The table below gives the formation energy, transverse speed of sound, entropy at 298 K and heat capacity at 300 K of 8 crystals that contain scandium. All values were obtained from PET-OMAD-S calculations carried out in UPET.

| crystal | structure | formation energy (eV/atom) | transverse speed of sound (km/s) | entropy at 298 K (J/(K·mol of atoms)) | isobaric heat capacity at 300 K (J/(K·mol of atoms)) |
|---|---|---|---|---|---|
| ScAgSn | half-Heusler | −0.5053 | 2.247 | 36.6 | 24.29 |
| Sc3ZrRu4 | Im-3m | −0.5775 | 2.693 | 30.8 | 23.65 |
| Sc4AgRh3 | Im-3m | −0.7984 | 2.331 | 34.2 | 24.06 |
| Sc3PbC | Pm-3m | −0.7581 | 3.499 | 27.3 | 21.99 |
| Sc3InN4 | I4/mmm | −1.4892 | 4.912 | 17.9 | 19.87 |
| Sc3Au2Rh | P-3m1 | −0.8548 | 2.079 | 40.7 | 24.34 |
| Sc6In2CN | Fm-3m | −1.0036 | 4.103 | 25.8 | 21.93 |
| ScB2C2 | P4/mbm | −0.4151 | 5.896 | 11.9 | 14.39 |

Ranking the crystals by entropy at 298 K gives precisely the opposite order to ranking them by transverse speed of sound, with no exceptions. Crystals that contain carbon, of which there are 3, show a mean transverse speed of sound of 4.499 km/s, against 2.852 km/s for the rest of the table.